## Crystals of three elements and their density, elastic constant C11 and elastic constant C13

The following table gives calculated values for the density, elastic constant C11 and elastic constant C13 of 9 crystals of three elements. All values come from PBEsol calculations performed in the unnamed code.

| crystal | structure | density (g/cm³) | C11 (GPa) | C13 (GPa) |
|---|---|---|---|---|
| TiMo2B6 | R-3m | 6.59 | 625.40 | 194 |
| TaIr2Mo5 | P-4m2 | 14.13 | 544.74 | 173 |
| Sc4AlN5 | R-3m | 4.35 | 440.64 | 98 |
| Ta2CS | R-3m | 12.51 | 376.83 | 177 |
| TiTa2Ru3 | P-3m1 | 13.11 | 343.86 | 199 |
| Hg3BN3 | P4/mmm | 10.99 | 173.07 | 71 |
| Li7SbO6 | R3 | 3.42 | 158.67 | 59 |
| ZnCdO2 | R3m | 6.32 | 151.49 | 95 |
| Cu3AuSn4 | P-3m1 | 9.28 | 131.41 | 57 |

As a rule, those crystals whose elastic constant C11 is higher also have an elastic constant C13 that is higher. An exception is TaIr2Mo5 compared with TiTa2Ru3. Its elastic constant C11 is higher: 544.74 GPa versus 343.86 GPa. Its elastic constant C13 is lower: 173 GPa versus 199 GPa. Of all the entries, TiTa2Ru3 shows the highest elastic constant C13 (199 GPa) and Cu3AuSn4 the lowest (57 GPa). For the 3 crystals that contain tantalum, the elastic constant C13 averages 183 GPa. The other crystals have a mean value of 96 GPa.